Crystals of space group Fm-3m: formation energy, density and mean nearest-neighbour distance

We calculated the formation energy, density and mean nearest-neighbour distance of 8 crystals of space group Fm-3m with MACE-MPA-0, using MACE, and collected the results in the table below. The mean atomic mass is not a calculated result. It follows from the formula.

| crystal | formation energy (eV/atom) | mean atomic mass (u) | density (g/cm³) | mean nearest-neighbour distance (Å) |
|---|---|---|---|---|
| ZrHfSn2O6 | -2.50 | 60.3 | 6.93 | 2.25 |
| Tl2TeI6 | -0.51 | 144.2 | 5.35 | 3.22 |
| ZnPb3 | 0.14 | 171.7 | 9.87 | 3.35 |
| Cr3Si | -0.17 | 46.0 | 6.73 | 2.45 |
| NaSr2IO6 | -1.95 | 42.1 | 5.04 | 2.13 |
| Mn3Ge | -0.09 | 59.4 | 8.20 | 2.50 |
| Sr2FeH6 | -0.57 | 26.3 | 3.86 | 1.84 |
| La2TiZnO6 | -3.02 | 48.7 | 6.52 | 2.12 |

Crystals with a larger mean nearest-neighbour distance tend to have a higher formation energy as well. Compare ZrHfSn2O6 and Sr2FeH6. The mean nearest-neighbour distance is 2.25 Å for ZrHfSn2O6 and 1.84 Å for Sr2FeH6, so ZrHfSn2O6 has the larger mean nearest-neighbour distance. Still, its formation energy of -2.50 eV/atom is lower than the -0.57 eV/atom of Sr2FeH6. The mean formation energy is -2.49 eV/atom among the 3 crystals that contain oxygen and -0.24 eV/atom among the others. The range of formation energy runs from -3.02 eV/atom for La2TiZnO6 up to 0.14 eV/atom for ZnPb3. Whether every one of these crystals can actually be made is beyond what these calculations show. Some exist only on paper.